# How sheets that contain tin compare in ionisation energy, band gap and electron affinity

Here are 8 sheets that contain tin with their ionisation energy, band gap and electron affinity. Every value comes from an r2SCAN calculation run in VASP. For the geometry, an earlier relaxation with r2SCAN+D3(BJ) was used.

```
crystal           form  ionisation energy (eV)  band gap (eV)  electron affinity (eV)
SnO2          2 layers                    8.69            3.0                     5.7
SnPbI6        2 layers                    6.39            1.1                     5.3
SnO       single layer                    5.80            3.4                     2.4
ZrSnS4        2 layers                    6.91            0.6                     6.3
TiSn2S6       2 layers                    6.73            0.8                     5.9
HfSn2S6       2 layers                    6.93            1.4                     5.6
SnH4N2F2  single layer                    6.29            4.3                     2.0
SnSeS     single layer                    6.48            1.3                     5.2
```

Crystals with a higher ionisation energy tend to have a larger electron affinity as well, though not in every case. Compare SnO2 with ZrSnS4. SnO2 has a higher ionisation energy, 8.69 eV against 6.91 eV, and still its electron affinity, at 5.7 eV, is smaller than that of ZrSnS4, at 6.3 eV.

With 6.39 eV and 6.29 eV, SnPbI6 and SnH4N2F2 are almost twins in ionisation energy. Their electron affinity is another matter: 5.3 eV for SnPbI6, 2.0 eV for SnH4N2F2. Of all the crystals here, SnO2 has the highest ionisation energy (8.69 eV) and SnO the lowest (5.80 eV).